Values of shear modulus, Poisson's ratio and heat capacity at 300 K calculated for crystals that contain tellurium

The 7 crystals that contain tellurium in the table were treated with PBEsol in Quantum ESPRESSO 7.5, and their shear modulus, Poisson's ratio and heat capacity at 300 K are given as calculated. Unlike the other columns, the mean atomic mass comes from the formula, not from the calculations.

| crystal | shear modulus (GPa) | Poisson's ratio | isobaric heat capacity at 300 K (J/(K·mol of atoms)) | mean atomic mass (u) |
|---|---|---|---|---|
| HgCdTe2 (P-4m2) | 13.6 | 0.354 | 24 | 142.05 |
| Be3CdTe4 (P-43m) | 28.4 | 0.280 | 22 | 81.23 |
| MgHgTe2 (P-4m2) | 12.5 | 0.355 | 24 | 120.02 |
| Pb4TeSe3 (Pm-3m) | 28.6 | 0.266 | 26 | 149.16 |
| BeCd3Te4 (P-43m) | 17.8 | 0.328 | 24 | 107.08 |
| MgCdTe2 (P3m1) | 12.2 | 0.357 | 24 | 97.98 |
| SrPb3Te4 (Pm-3m) | 23.0 | 0.272 | 26 | 152.45 |

The Poisson's ratio broadly decreases as the shear modulus increases across the table. One departure from this trend concerns Be3CdTe4 and SrPb3Te4. Although the shear modulus of Be3CdTe4 is higher (28.4 GPa versus 23.0 GPa), its Poisson's ratio is higher (0.280 versus 0.272). No crystal in the table exceeds Pb4TeSe3 in shear modulus, at 28.6 GPa, and none falls below MgCdTe2, at 12.2 GPa.